### Calculated elastic constant C13, elastic constant C11 and elastic constant C12 of crystals that contain lead

Given: the elastic constant C13, elastic constant C11 and elastic constant C12 of 13 crystals that contain lead, as calculated with PET-MAD-S 1.6 in UPET 0.3.1. The formula alone fixes the mean atomic mass, so it is not a result of the calculations.

| crystal | C13 (GPa) | C11 (GPa) | C12 (GPa) | mean atomic mass (u) |
|---|---|---|---|---|
| SiPbC2 (P6_3mc) | 55.01 | 270.41 | 83 | 65 |
| HgPb2S3 (P-3m1) | 47.15 | 63.57 | 70 | 119 |
| HgPbS2 (P4/mmm) | 38.55 | 95.52 | 53 | 118 |
| Si3Ge4Pb (P3m1) | 35.03 | 111.55 | 40 | 73 |
| LiPbN (P4_2/mmc) | 49.06 | 105.24 | 35 | 76 |
| Si2Sn3Pb3 (P3m1) | 26.52 | 69.87 | 30 | 129 |
| GeSn2Pb (R3m) | 25.57 | 70.55 | 30 | 129 |
| LiPb (P4/mmm) | 29.61 | 47.18 | 30 | 107 |
| GeSn2Pb3 (P3m1) | 25.13 | 62.22 | 29 | 155 |
| Ge2Pb9C (P3m1) | 31.53 | 44.81 | 27 | 169 |
| Ge5Pb3 (P3m1) | 43.59 | 59.31 | 22 | 123 |
| Na8Li3InPb4 (P-6m2) | 9.19 | 27.75 | 21 | 72 |
| PtPb3TeSe3 (P4/mmm) | 13.62 | 121.60 | 15 | 148 |

Where the elastic constant C13 is higher, the elastic constant C12 tends to be higher as well. Compare Ge5Pb3 and Si2Sn3Pb3: Ge5Pb3 has the higher elastic constant C13 (43.59 GPa, 26.52 GPa), but the lower elastic constant C12 (22 GPa, 30 GPa). SiPbC2 has the highest elastic constant C13 in the table, 55.01 GPa. Na8Li3InPb4 has the lowest elastic constant C13, 9.19 GPa.